The table covers 12 single layers. Each row gives the electron affinity, band gap and ionisation energy as calculated with PBEsol in GPAW 26.7.0. Before these calculations, the structures had been relaxed with PBE.

| crystal | electron affinity (eV) | band gap (eV) | ionisation energy (eV) |
|---|---|---|---|
| CdSnCl4 | 3.90 | 2.953 | 6.9 |
| SbAsN2 | 3.16 | 1.768 | 4.9 |
| GeS | 3.50 | 1.663 | 5.2 |
| WMo2S6 | 4.33 | 1.601 | 5.9 |
| In3Se2S | 4.65 | 1.407 | 6.1 |
| GeTe | 3.47 | 0.905 | 4.4 |
| GeSb2Te4 | 4.01 | 0.820 | 4.8 |
| Zr2Hf2Se3S5 | 5.29 | 0.714 | 6.0 |
| SnBi2Te4 | 4.52 | 0.676 | 5.2 |
| BiSb3Te6 | 4.52 | 0.659 | 5.2 |
| Sc2SnTe4 | 4.60 | 0.596 | 5.2 |
| Zr2Hf2TeSe3S4 | 5.16 | 0.328 | 5.5 |

The extremes of the band gap are CdSnCl4 at 2.953 eV and Zr2Hf2TeSe3S4 at 0.328 eV. The electron affinity and the band gap tend to move in opposite directions in this table.

An exception to this is Zr2Hf2Se3S5 compared with Sc2SnTe4. Its electron affinity is larger (5.29 eV against 4.60 eV), and still its band gap (0.714 eV) is larger than that of Sc2SnTe4 (0.596 eV). The mean band gap is 0.664 eV among the 6 crystals that contain tellurium and 1.684 eV among the others.